Volume per atom and formation energy of crystals of space group C2/m

For 9 crystals of space group C2/m, we worked out the volume per atom and formation energy. The method was rVV10, and the program was the unnamed code. The table shows the values. The column with the mean atomic mass needs no calculation. The formula is enough to find it.

| crystal | mean atomic mass (u) | volume per atom (Å³) | formation energy (eV/atom) |
|---|---|---|---|
| AlBP2 | 25 | 16.07 | -0.2375 |
| VMoS4 | 46 | 18.00 | -0.8470 |
| AlBAs2 | 47 | 18.87 | 0.0105 |
| VSnS4 | 50 | 20.93 | -0.6510 |
| MnCoBr2Cl2 | 57 | 24.10 | -0.8784 |
| HfTiSe4 | 90 | 24.18 | -1.1650 |
| AlBSb2 | 70 | 24.31 | 0.2411 |
| FePTe3 | 94 | 25.56 | 0.0421 |
| ZrSnTe4 | 120 | 32.69 | -0.4426 |

The volume per atom and the mean atomic mass tend to rise together. A crystal with a larger volume per atom usually has a higher mean atomic mass too. Compare AlBSb2 with HfTiSe4. The volume per atom is larger for AlBSb2 (24.31 Å³) than for HfTiSe4 (24.18 Å³). But the mean atomic mass of AlBSb2 (70 u) is lower than that of HfTiSe4 (90 u). In the series AlBP2 16.07 Å³, AlBAs2 18.87 Å³, AlBSb2 24.31 Å³, one element moves down its group. The volume per atom goes up every time. The mean volume per atom is 19.75 Å³ for the 3 crystals that contain boron. It is 24.24 Å³ for the other crystals. The largest volume per atom belongs to ZrSnTe4, with 32.69 Å³. The smallest volume per atom belongs to AlBP2, with 16.07 Å³.